Here are 8 point defects in crystals that contain tin, each with its defect formation energy and gap between filled and empty levels. The numbers come from calculations with PBE+D3(BJ), run in SIESTA.

```
crystal	crystal structure	defect	defect formation energy (eV)	gap between filled and empty levels (eV)
SnSiO4	Cmmm	Si-on-Sn antisite, −1.5% biaxial strain in the (010) plane, cell of 24 atoms	-3.913	2.07
SnSeS	P2_1/m	Se vacancy, +1.6% biaxial strain in the (100) plane, cell of 23 atoms	1.565	0.44
GeSn3O8	P2/m	Ge-on-Sn antisite (site 2 of 2), cell of 24 atoms	0.446	0.13
ZnSn3O4	P-1	Sn vacancy (site 2 of 3), cell of 31 atoms	2.951	0.00
Sn2SeS3	P3m1	S interstitial, +1% biaxial strain in the (0001) plane, cell of 25 atoms	1.253	0.11
SnSe2	CdI2 type	Se interstitial, cell of 28 atoms	2.690	0.00
SnPbI2Br2	R3m	Br-on-I antisite (next to 3 Sn), cell of 24 atoms	-0.158	2.08
Sn2Se3S	P3m1	S-on-Se antisite (site 1 of 3), cell of 24 atoms	-0.391	0.41
```

Split the table in two. The 4 crystals that contain selenium average 0.24 eV in gap between filled and empty levels, and the remaining ones average 1.07 eV. In most cases, the crystals with the higher defect formation energy show the smaller gap between filled and empty levels. The tendency does not hold for the Se vacancy in SnSeS and the Ge-on-Sn antisite in GeSn3O8. Of the two, the Se vacancy in SnSeS has the higher defect formation energy, at 1.565 eV compared with 0.446 eV. But its gap between filled and empty levels of 0.44 eV is larger than the 0.13 eV of the Ge-on-Sn antisite in GeSn3O8. All defects here are neutral. Their energies assume that atoms are exchanged with the pure elements.